**Band gap, surface energy and mean nearest-neighbour distance of films that contain bismuth, computed values**

All band gap, surface energy and mean nearest-neighbour distance values for the 6 films that contain bismuth below were calculated in the unnamed plane-wave code at the LDA level.

| crystal | crystal structure | film | band gap (eV) | surface energy (J/m²) | mean nearest-neighbour distance (Å) |
|---|---|---|---|---|---|
| BaBiClO2(100) | Cmcm | 8.7 Å | 1.7 | 1.05 | 2.3948 |
| Bi2SeO2(100) | I4/mmm | 3.9 Å | 1.5 | 0.56 | 2.2517 |
| YBiTeO2(100) | I4mm | 7.8 Å | 1.2 | 0.92 | 2.3309 |
| Ga2BiAs(11-20) | R3m | 4.2 Å | 1.0 | 0.45 | 2.4593 |
| AlGaBiAs(11-20) | R3m | 6.3 Å | 0.0 | 0.57 | 2.5101 |
| ZnBi(001) | Pbca | 12.3 Å | 0.0 | 0.29 | 2.6133 |

Among the 3 crystals that contain oxygen, the band gap averages 1.5 eV, whereas the others give a mean of 0.3 eV. The band gap and the mean nearest-neighbour distance tend to move in opposite directions: where the band gap is larger, the mean nearest-neighbour distance is mostly smaller. This is not without exceptions. BaBiClO2(100), whose band gap of 1.7 eV is larger than that of Bi2SeO2(100) (1.5 eV), has a mean nearest-neighbour distance of 2.3948 Å, which is larger than the 2.2517 Å of Bi2SeO2(100).